This table collects 11 crystals of two elements together with their band gaps. The values come from calculations with LDA, run in FLEUR. Keep in mind that the structures were first relaxed with r2SCAN+D3(BJ), and only then were the values calculated with another method. The mean atomic mass only depends on which atoms are in the formula, so it is not part of the calculated results.

\begin{tabular}{lrrr}
\hline
crystal & structure & mean atomic mass (u) & band gap (eV) \\
\hline
PtPb2 & P31m & 203 & 0.000 \\
BeCl2 & CdI2 type & 27 & 5.618 \\
BeSe & wurtzite & 44 & 3.092 \\
Ba2P & R-3m & 102 & 0.000 \\
MoN & rock salt & 55 & 0.000 \\
RuS2 & P6\_3/mmc & 55 & 0.000 \\
InTe & P6\_3/mmc & 121 & 0.213 \\
PtTe2 & CdI2 type & 150 & 0.000 \\
TeSe & C2 & 103 & 0.327 \\
InSe & C2/m & 97 & 0.852 \\
ZrS3 & P2\_1/m & 47 & 0.958 \\
\hline
\end{tabular}

Crystals with a higher mean atomic mass mostly have a smaller band gap. The trend is not followed by TeSe and MoN. The mean atomic mass of TeSe is higher (103 u, against 55 u for MoN), while the band gap of TeSe, at 0.327 eV, is larger than the 0.000 eV of MoN. Expect the LDA band gaps to be somewhat smaller than measured band gaps.